## Volume per atom, band gap and density of crystals of two elements

r2SCAN calculations in VASP gave the volume per atom, band gap and density listed here for 8 crystals of two elements.

| crystal | structure | volume per atom (Å³) | band gap (eV) | density (g/cm³) |
|---|---|---|---|---|
| MoS2 | I4_1/amd | 17.6 | 0.00 | 5.03 |
| CsAl2 | cubic Laves | 29.6 | 0.00 | 3.50 |
| TiSi2 | Cmcm | 14.2 | 0.00 | 4.06 |
| InAs | P6_3/mmc | 27.6 | 0.00 | 5.71 |
| PbSe | zinc blende | 40.1 | 0.79 | 5.92 |
| Sb2Se3 | Pnma | 29.0 | 1.15 | 5.51 |
| CdTe | R3m | 35.2 | 1.71 | 5.66 |
| HfO2 | Cm | 11.2 | 2.63 | 10.45 |

In most cases, a crystal with a larger band gap also has a higher density. One exception is Sb2Se3 compared with InAs: a larger band gap (1.15 eV against 0.00 eV), but a lower density (5.51 g/cm³ against 5.71 g/cm³).